Calculations with r2SCAN in Quantum ESPRESSO 7.5 supplied the densities of states near the Fermi level of the 14 crystals that contain boron shown in the table. All structures had been relaxed with PBEsol prior to the calculations reported here. Mean atomic masses in the table follow from the formulas and are not outputs of the calculations.

```
crystal  structure  mean atomic mass (u)  DOS within 0.2 eV of the Fermi level (states/eV per atom)
TiB2        P6/mmm                 23.16                                                      0.119
RbB3C5        Amm2                 19.77                                                      0.170
Mg2WB6      P6/mmm                 33.03                                                      0.228
MnCoB4        Pmm2                 26.19                                                      0.241
Co2MoB4       Immm                 36.72                                                      0.249
BP         WC type                 20.89                                                      0.281
FeB4          Pnnm                 19.82                                                      0.291
Ni6BC2       P-62m                 43.00                                                      0.427
FeMoB2      Pmc2_1                 43.35                                                      0.467
MoB2        P6/mmm                 39.19                                                      0.470
Ni2B        I4/mcm                 42.73                                                      0.557
Co2B        I4/mcm                 42.89                                                      0.568
FeNi3B2       Fmm2                 42.26                                                      0.579
RuWMoB2       Cmmm                 80.50                                                      0.673
```

Where the density of states near the Fermi level is higher, the mean atomic mass is usually higher too. FeB4 has a higher density of states near the Fermi level than Mg2WB6 (0.291 states/eV per atom against 0.228 states/eV per atom), yet its mean atomic mass is lower, at 19.82 u against 33.03 u. FeNi3B2 is a further exception when compared with FeMoB2. Its density of states near the Fermi level is higher, 0.579 states/eV per atom versus 0.467 states/eV per atom, but its mean atomic mass is lower, 42.26 u versus 43.35 u. The density of states near the Fermi level is highest for RuWMoB2, with 0.673 states/eV per atom, and lowest for TiB2, with 0.119 states/eV per atom. Of the entries, 3 contain nickel. Their density of states near the Fermi level averages 0.521 states/eV per atom, against 0.342 states/eV per atom for the others.